## Results for crystals that contain oxygen: transverse speed of sound, elastic constant C44 and bulk modulus

For 16 crystals that contain oxygen, the table gives the transverse speed of sound, elastic constant C44 and bulk modulus as calculated with PET-OMat-S in UPET. Whether every one of these crystals can be made is not settled by such calculations. Some exist only on paper.

| crystal | structure | transverse speed of sound (km/s) | C44 (GPa) | bulk modulus (GPa) |
|---|---|---|---|---|
| Zn2CdCuO4 | P3m1 | 2.186 | 24 | 114.5 |
| BaCaMn2O6 | Fm-3m | 3.937 | 93 | 116.9 |
| WMoO6 | Fm-3m | 4.619 | 68 | 205.1 |
| ScGaB2O6 | R-3 | 4.778 | 77 | 170.7 |
| ZnAl2O4 | spinel | 4.857 | 138 | 189.7 |
| ZnCdO2 | P-4m2 | 2.235 | 43 | 107.8 |
| MnFeC2O6 | R-3 | 3.594 | 38 | 100.6 |
| BaZrAl2O6 | P4/mmm | 4.433 | 132 | 184.1 |
| Mg2WGeO6 | R3 | 2.989 | 62 | 128.6 |
| Ba2Ca3As2O2 | I4/mmm | 2.517 | 20 | 42.8 |
| VCu4O4 | I-4 | 2.009 | 40 | 105.6 |
| Ba2MnMoO6 | Fm-3m | 3.150 | 72 | 116.9 |
| Ca2TiVO6 | P4/mmm | 3.955 | 84 | 174.0 |
| CdSnO2 | P4/mmm | 2.235 | 37 | 110.2 |
| GeO2 | P3_221 | 2.617 | 35 | 37.6 |
| MnCo6O8 | Fm-3m | 3.280 | 63 | 145.4 |

The transverse speed of sound ranges from 2.009 km/s for VCu4O4 to 4.857 km/s for ZnAl2O4. Where the transverse speed of sound is higher, the elastic constant C44 is mostly higher too. An exception is Ba2Ca3As2O2: its transverse speed of sound is higher than that of VCu4O4 (2.517 km/s against 2.009 km/s), yet its elastic constant C44 is lower (20 GPa against 40 GPa). The 3 crystals that contain cadmium have a mean transverse speed of sound of 2.219 km/s, the others one of 3.595 km/s. The transverse speed of sound hardly separates ScGaB2O6 from ZnAl2O4, at 4.778 km/s and 4.857 km/s, while the elastic constant C44 does, at 77 GPa and 138 GPa.